**Table of elastic constant C13, Grüneisen parameter and minimum optical phonon frequency for crystals of space group R-3m**

For 13 crystals of space group R-3m, the elastic constant C13, Grüneisen parameter and minimum optical phonon frequency below were calculated with PBEsol in VASP.

```
crystal,C13 (GPa),Grüneisen parameter at 300 K,min. optical phonon at Γ (cm⁻¹)
CdPb3Te4,38.07,2.12,40.3
Zr2CN,144.31,1.67,172.5
YTlSe2,30.91,1.62,46.7
LiInSe2,21.35,1.62,79.9
KBiS2,26.79,1.59,72.2
Sr2IN,24.33,1.58,65.9
CoPdO2,159.12,1.42,160.9
LiCoO2,76.26,1.39,247.1
Li3In2,6.57,1.36,98.3
KYS2,25.78,1.36,106.7
K4CdP2,8.36,1.21,52.4
K4ZnP2,8.06,1.20,52.1
Sr2N,4.77,0.69,101.4
```

The Grüneisen parameter ranges from 0.69 for Sr2N to 2.12 for CdPb3Te4. Grüneisen parameter and elastic constant C13 mostly rise together here. LiInSe2 runs against this: its Grüneisen parameter is larger than that of LiCoO2 (1.62 against 1.39), but its elastic constant C13 is lower (21.35 GPa against 76.26 GPa). Likewise, YTlSe2 has a larger Grüneisen parameter than CoPdO2 (1.62 against 1.42), while its elastic constant C13 is lower: 30.91 GPa against 159.12 GPa.